**Results for films with (11-20) faces: ionisation energy, electron affinity and minimum direct gap**

For 10 films with (11-20) faces, the ionisation energy, electron affinity and minimum direct gap were calculated with RPBE using SIESTA 5.4.2. The results are given in the table below. Before the properties were calculated, each structure had been relaxed at the PBE level.

```
crystal	crystal structure	film	ionisation energy (eV)	electron affinity (eV)	minimum direct gap (eV)
ZnS(11-20)	P6_3mc	3.8 Å	6.24	2.627	3.61
LaGaO3(11-20)	R-3c	5.6 Å	5.49	2.500	3.07
AlAs(11-20)	wurtzite	4.0 Å	5.49	3.411	2.21
Mg2ZnHgTe4(11-20)	R3m	9.1 Å	5.37	3.485	1.88
Cd5Se4S(11-20)	R3m	8.7 Å	5.74	4.065	1.67
Si3Ge2Sn(11-20)	P3m1	8.1 Å, H-capped	4.52	3.214	1.31
ZnSiN2(11-20)	P3m1	4.6 Å	5.34	4.152	1.19
TiSiC2(11-20)	P6_3mc	6.4 Å	3.74	3.031	0.96
AlIn4As5(11-20)	R3m	6.5 Å	4.83	4.222	0.80
AlGaPN(11-20)	P3m1	10.6 Å	4.84	4.313	0.52
```

On the whole, the minimum direct gap and the electron affinity moved in opposite directions: crystals whose minimum direct gap was larger mostly had a smaller electron affinity. Compared with TiSiC2(11-20), Mg2ZnHgTe4(11-20) had a larger minimum direct gap (1.88 eV against 0.96 eV) but a larger electron affinity (3.485 eV against 3.031 eV), contrary to the trend.